Below are 11 point defects in crystals that contain nitrogen. Their defect formation energy and density of states near the Fermi level come from PBEsol calculations carried out in VASP.

```
crystal     crystal structure                                              defect  defect formation energy (eV)  DOS within 0.4 eV of the Fermi level (states/eV per atom)
Nb2CN                    Pmm2  Nb vacancy (next to 4 C and 2 N), cell of 31 atoms                          4.80                                                       0.46
In2PN                    P3m1                    N interstitial, cell of 37 atoms                          1.98                                                       0.23
Hf2Ta3NbN6              P-6m2                    B interstitial, cell of 49 atoms                          3.79                                                       0.28
W2Mo3N5                 P-6m2          Mo vacancy (site 1 of 2), cell of 39 atoms                          0.05                                                       0.49
ZrHfN2                 P4/mmm                 Hf-on-Zr antisite, cell of 32 atoms                         -0.09                                                       0.30
Zr2Hf3N5                 C2/m                 Hf-on-Zr antisite, cell of 30 atoms                          0.00                                                       0.31
TiNbCN                 P4/mmm                 Ti-on-Nb antisite, cell of 32 atoms                         -0.96                                                       0.38
ZrHf4N5                  R-3m   Zr-on-Hf antisite (site 2 of 2), cell of 30 atoms                          0.02                                                       0.31
Hf4C3N                  Pm-3m                   N-on-C antisite, cell of 32 atoms                         -2.08                                                       0.19
Nb2WCN2                  Amm2                         W vacancy, cell of 29 atoms                          1.98                                                       0.33
CrMoN2                   Pmm2                 Cr-on-Mo antisite, cell of 32 atoms                         -0.41                                                       0.66
```

Among these crystals, the N-on-C antisite in Hf4C3N has the lowest defect formation energy, -2.08 eV, while that of the Nb vacancy in Nb2CN is highest, 4.80 eV. The defect formation energy and the density of states near the Fermi level vary here without a clear connection. A mean defect formation energy of 2.40 eV holds for the 4 crystals that contain niobium, against -0.08 eV for the rest. All defects here carry no charge. Their energies assume that atoms are exchanged with the pure elements.